We calculated the surface energy and mean nearest-neighbour distance of 14 films with (110) faces with PET-OMat-S, using UPET. The values are collected below.

| crystal | crystal structure | film | surface energy (J/m²) | mean nearest-neighbour distance (Å) |
|---|---|---|---|---|
| FeCo(110) | CsCl type | 16.1 Å | 2.310 | 2.43 |
| FeRu2Pb(110) | Heusler | 6.6 Å | 1.391 | 2.61 |
| NbCr2MoN2(110) | P4mm | 4.2 Å | 1.581 | 2.01 |
| TiMoN(110) | I4_1md | 5.9 Å | 2.414 | 1.98 |
| Al3In(110) | Pmmm | 9.6 Å | 0.497 | 2.89 |
| NiMoSi(110) | half-Heusler | 7.9 Å | 1.599 | 2.38 |
| FeW3(110) | Fm-3m | 4.4 Å | 2.622 | 2.49 |
| Si2GeC(110) | Pmn2_1 | 9.2 Å | 1.366 | 2.02 |
| MgHgS2(110) | P4/mmm | 10.7 Å | 0.211 | 2.64 |
| GaCuS2(110) | I-42d | 11.3 Å | 0.406 | 2.27 |
| LaC2(110) | I4/mmm | 8.4 Å | 0.497 | 1.75 |
| HfNiSi(110) | half-Heusler | 6.1 Å | 2.206 | 2.41 |
| Ti2AlGa(110) | P4/mmm | 8.0 Å | 1.483 | 2.77 |
| ZnSnP2(110) | I-42d | 6.0 Å | 0.712 | 2.41 |

Of all entries, Al3In(110) reaches the largest mean nearest-neighbour distance with 2.89 Å, while LaC2(110) stays at 1.75 Å, the smallest value listed. The mean nearest-neighbour distance and the surface energy show no clear relation in this table. Similar mean nearest-neighbour distances do not imply similar surface energies: FeRu2Pb(110) and MgHgS2(110) have mean nearest-neighbour distances of 2.61 Å and 2.64 Å but surface energies of 1.391 J/m² and 0.211 J/m².